Listed here are 6 crystals that contain bromine with their band gaps. The values were calculated with PBE, using ABINIT. The geometries were taken from an earlier relaxation with PBE+D3(BJ). The mean atomic mass requires no calculation beyond the formula itself.

| crystal | mean atomic mass (u) | band gap (eV) |
|---|---|---|
| Ti2BrN2Cl (Pmm2) | 39.85 | 0.6 |
| Zr2BrN2Cl (Pmm2) | 54.30 | 1.8 |
| TiBr2Cl2 (P2) | 55.71 | 1.7 |
| CaBr2 (rutile) | 66.63 | 4.4 |
| CaBr2 (Pnnm) | 66.63 | 4.5 |
| Hf2BrN2Cl (Pmm2) | 83.39 | 2.2 |

Crystals with a higher mean atomic mass tend to have a larger band gap as well, although the relation is not strict. The tendency does not hold for Hf2BrN2Cl and CaBr2 (Pnnm). With a mean atomic mass of 83.39 u, Hf2BrN2Cl exceeds CaBr2 (Pnnm) (66.63 u), while its band gap of 2.2 eV is smaller than the 4.5 eV of CaBr2 (Pnnm). The band gap increases steadily along the series Ti2BrN2Cl 0.6 eV, Zr2BrN2Cl 1.8 eV, Hf2BrN2Cl 2.2 eV, in which one element is replaced by the next below it in its group.